# Crystals of two elements: elastic constant C11 and elastic constant C33

Listed below are 15 crystals of two elements. Their elastic constant C11 and elastic constant C33 were calculated in the unnamed plane-wave code with r2SCAN.

| crystal | C11 (GPa) | C33 (GPa) |
|---|---|---|
| VN (WC type) | 671.6 | 966.1 |
| Ru8W (I4/mmm) | 607.3 | 484.7 |
| MnB (I4_1/amd) | 466.9 | 532.7 |
| NbIr (P4/mmm) | 453.3 | 471.6 |
| CoMo2 (I4/mcm) | 431.0 | 459.0 |
| VSi2 (P6_222) | 400.1 | 477.7 |
| Mn2N (P-31m) | 362.8 | 380.8 |
| NbAl (P4/mmm) | 319.9 | 216.6 |
| TaGa3 (I4/mmm) | 258.5 | 269.4 |
| Si13C (R3) | 217.3 | 232.3 |
| Ag2F (CdI2 type) | 113.0 | 214.3 |
| Mg3As2 (P-3m1) | 109.1 | 101.8 |
| InSb (wurtzite) | 74.5 | 86.6 |
| SiPb (NiAs type) | 69.0 | 93.6 |
| CdP2 (I4_122) | 64.5 | 114.8 |

Crystals with a higher elastic constant C33 mostly have a higher elastic constant C11. CdP2 and InSb go against this. CdP2 has the higher elastic constant C33 (114.8 GPa against 86.6 GPa) but a lower elastic constant C11 (64.5 GPa against 74.5 GPa). Of all entries, VN has the highest elastic constant C33 and InSb the lowest elastic constant C33, with 966.1 GPa and 86.6 GPa.